Below are the effective electron mass and formation energy of 8 crystals of space group Cm that contain oxygen. They were calculated, not measured. The method was r2SCAN, and the program was VASP. Mean atomic masses come from the formulas alone. No calculation was needed for them. The results do not establish that all of these crystals can be made. Several may exist only on paper.

```json
[
  {"crystal": "Y2TiSiO7", "electron mass (mₑ)": 2.969, "formation energy (eV/atom)": -3.5973, "mean atomic mass (u)": 33.25},
  {"crystal": "Ti2TaVO8", "electron mass (mₑ)": 2.207, "formation energy (eV/atom)": -3.1465, "mean atomic mass (u)": 37.97},
  {"crystal": "Y2ZrSiO7", "electron mass (mₑ)": 0.511, "formation energy (eV/atom)": -3.6349, "mean atomic mass (u)": 37.19},
  {"crystal": "Y2HfSiO7", "electron mass (mₑ)": 0.492, "formation energy (eV/atom)": -3.6736, "mean atomic mass (u)": 45.13},
  {"crystal": "BaSrSb2O6", "electron mass (mₑ)": 0.306, "formation energy (eV/atom)": -2.2541, "mean atomic mass (u)": 56.45},
  {"crystal": "MgGeO3", "electron mass (mₑ)": 0.298, "formation energy (eV/atom)": -2.1628, "mean atomic mass (u)": 28.99},
  {"crystal": "MgZn7O8", "electron mass (mₑ)": 0.219, "formation energy (eV/atom)": -1.8215, "mean atomic mass (u)": 38.12},
  {"crystal": "MgZn6CdO8", "electron mass (mₑ)": 0.202, "formation energy (eV/atom)": -1.7444, "mean atomic mass (u)": 41.06}
]
```

Y2TiSiO7 has the largest effective electron mass of the table, 2.969 mₑ. MgZn6CdO8 has the smallest, 0.202 mₑ. The table shows a tendency. A higher formation energy usually comes with a smaller effective electron mass. An exception appears with Y2TiSiO7 and Y2HfSiO7. With -3.5973 eV/atom, Y2TiSiO7 has the higher formation energy, while Y2HfSiO7 has -3.6736 eV/atom. The effective electron mass of Y2TiSiO7, 2.969 mₑ, is larger than the 0.492 mₑ of Y2HfSiO7. Compare Y2TiSiO7 with Y2ZrSiO7. Their formation energies nearly match, -3.5973 eV/atom against -3.6349 eV/atom. Their effective electron masses, 2.969 mₑ and 0.511 mₑ, are clearly apart.